**Calculated Young's modulus and elastic constant C12 of crystals that contain indium**

The Young's modulus and elastic constant C12 of 12 crystals that contain indium are given below. These values come from calculations with PET-MAD-S 1.6 in UPET 0.3.1.

```
crystal      structure  Young's modulus (GPa)  C12 (GPa)
GaIn6Sb2As5        R3m                  62.53         35
GaIn4N5           R-3m                 233.96        158
Ga2InN3         I4/mmm                 302.43         71
AlInP2            P3m1                  93.73         53
GaInSb2           P3m1                  62.35         30
InBN2            P-4m2                 261.96         72
InAlSb2          P-4m2                  58.17         22
InBBiAs            R3m                  90.44         33
YSc2InN4         I-4m2                 304.72        102
AlGa4In3As8       P3m1                  85.40         41
ScInBiN3          I4mm                 176.03         77
AlIn5P6          P-4m2                  83.84         30
```

- A tendency appears when we sort by the Young's modulus. As the Young's modulus becomes higher, the elastic constant C12 mostly becomes higher.
- An exception to the trend: Ga2InN3 has a higher Young's modulus than GaIn4N5 (302.43 GPa against 233.96 GPa), but a lower elastic constant C12 (71 GPa against 158 GPa).
- Of all the crystals, GaIn4N5 has the highest elastic constant C12, with 158 GPa. At the other end stands InAlSb2, with 22 GPa.